### Computed mean nearest-neighbour distance and minimum optical phonon frequency across crystals of two elements

Below are the mean nearest-neighbour distance and minimum optical phonon frequency for 13 crystals of two elements, calculated with optB88-vdW as implemented in VASP. The mean atomic mass column comes straight from the chemical formula rather than from the calculations.

```
crystal              mean nearest-neighbour distance (Å)  min. optical phonon at Γ (cm⁻¹)  mean atomic mass (u)
HfIr2 (cubic Laves)                                 2.77                              -95                   188
Ta3In (P4/mmm)                                      2.88                              104                   164
MoTe2 (R3m)                                         2.75                              114                   117
WO2 (R3m)                                           2.06                              485                    72
FeCu3 (Cu3Au type)                                  2.57                              149                    62
MoSi2 (P6_222)                                      2.58                              193                    51
K3As (Fm-3m)                                        3.48                               73                    48
Cu2O (antifluorite)                                 2.23                             -318                    48
GaN (P-6m2)                                         1.86                              -82                    42
TiAl3 (Cu3Au type)                                  2.81                              245                    32
LiCl (wurtzite)                                     2.37                               71                    21
SiO2 (I-42d)                                        1.63                              158                    20
MgO2 (Pa-3)                                         1.71                              223                    19
```

There is no obvious connection between the mean atomic mass and the minimum optical phonon frequency across these crystals. Of all the entries, WO2 shows the highest minimum optical phonon frequency (485 cm⁻¹) and Cu2O the lowest (-318 cm⁻¹). Where the phonon frequencies in this table come out negative, they stand for imaginary modes. That tells you the structure is not stable in this form.